### Calculated lattice parameter c, net spin moment per atom outside the frozen 4f shells and formation energy for crystals of space group Ibam that contain tin

Let's look at 8 crystals of space group Ibam that contain tin. We use VASP with PBE to calculate their lattice parameter c, net spin moment per atom outside the frozen 4f shells and formation energy, and the table sums them up.

\begin{tabular}{lrrr}
\hline
crystal & c (Å) & net moment per atom, without frozen 4f (μB) & formation energy (eV/atom) \\
\hline
Dy2Ni3Pt2Sn3 & 5.963 & 0.0 & -0.505 \\
Er2Ni3Sn5 & 6.339 & 0.0 & -0.409 \\
Nd2Mn3Ge3Sn2 & 6.098 & 0.2 & -0.325 \\
Pr2Mn3Sn5 & 6.379 & 0.2 & -0.246 \\
Dy2Co3Si3Sn2 & 5.651 & 0.0 & -0.502 \\
Er2Fe3Sn5 & 6.087 & 0.4 & -0.180 \\
Er2Fe2CoSn5 & 6.133 & 0.3 & -0.214 \\
Er2Fe2RhSn5 & 6.185 & 0.3 & -0.315 \\
\hline
\end{tabular}

Of all these crystals, Dy2Ni3Pt2Sn3 shows the lowest formation energy at -0.505 eV/atom, while Er2Fe3Sn5 reaches -0.180 eV/atom, the highest formation energy here. If we compare any two crystals, the one with the higher formation energy most often has the larger net spin moment per atom outside the frozen 4f shells as well. Compare Pr2Mn3Sn5 with Er2Fe2RhSn5. With -0.246 eV/atom against -0.315 eV/atom, Pr2Mn3Sn5 has the higher formation energy, yet its net spin moment per atom outside the frozen 4f shells of 0.2 μB comes out smaller than the 0.3 μB we find for Er2Fe2RhSn5.